# Calculated maximum shift of a host atom and defect formation energy of gallium interstitials in crystals that contain gallium

This table gives the maximum shift of a host atom and defect formation energy of 8 gallium interstitials in crystals that contain gallium. The values come from SevenNet-0 calculations run in SevenNet.

| crystal | crystal structure | defect | max. shift of a host atom (Å) | defect formation energy (eV) |
|---|---|---|---|---|
| Al5GaN6 | Cm | Ga interstitial, cell of 37 atoms | 0.82 | 7.391 |
| MnGa4 | Im-3m | Ga interstitial, cell of 31 atoms | 0.29 | 0.524 |
| AlGaIn4N6 | P3m1 | Ga interstitial, cell of 37 atoms | 1.23 | 2.698 |
| GaAlN2 | P3m1 | Ga interstitial, cell of 33 atoms | 0.99 | 7.514 |
| Ga3AlAs4 | Amm2 | Ga interstitial, cell of 33 atoms | 0.13 | 1.994 |
| Ga6SbAs5 | P31m | Ga interstitial, cell of 37 atoms | 0.09 | 1.450 |
| Al4GaAsP4 | Cm | Ga interstitial, cell of 31 atoms | 0.22 | 1.875 |
| GaAl3N4 | P3m1 | Ga interstitial, cell of 33 atoms | 0.91 | 7.356 |

A higher defect formation energy tends to go with a larger maximum shift of a host atom. The rule does not hold for every pair. The Ga interstitial in Al5GaN6 and the Ga interstitial in AlGaIn4N6 form an exception. The defect formation energy of the Ga interstitial in Al5GaN6 is 7.391 eV, against 2.698 eV for the Ga interstitial in AlGaIn4N6. The maximum shift of a host atom of the Ga interstitial in Al5GaN6 is 0.82 Å, which is smaller than the 1.23 Å of the Ga interstitial in AlGaIn4N6. The 4 crystals that contain nitrogen have a mean defect formation energy of 6.240 eV. The other crystals have a mean of 1.461 eV. All defects are neutral. Their energies refer to atoms exchanged with the pure elements.